The effective hole mass and band gap shown for the following 6 crystals of four elements were obtained by calculation, with rev-vdW-DF2 as the method and VASP as the code. These calculations start from structures that had already been relaxed with PBEsol. The column for mean atomic mass needs no calculation, since the formula determines it.

| crystal | structure | hole mass (mₑ) | mean atomic mass (u) | band gap (eV) |
|---|---|---|---|---|
| Cs2Pb2Br5Cl | Fmm2 | 0.23 | 111.52 | 1.8 |
| Ca6AsPN2 | Pmn2_1 | 0.35 | 37.44 | 1.0 |
| Ca12AsP3N4 | Pm | 0.40 | 35.24 | 1.1 |
| La2ScAlO6 | P4/mmm | 0.76 | 44.58 | 3.0 |
| SrCaHf2O6 | Amm2 | 0.93 | 58.07 | 3.2 |
| K2Hg3Pb2S8 | C2 | 0.93 | 90.06 | 0.8 |

Of all entries, K2Hg3Pb2S8 shows the smallest band gap, 0.8 eV, while SrCaHf2O6 shows the largest, 3.2 eV. The effective hole mass does not follow the band gap in any clear way across this set.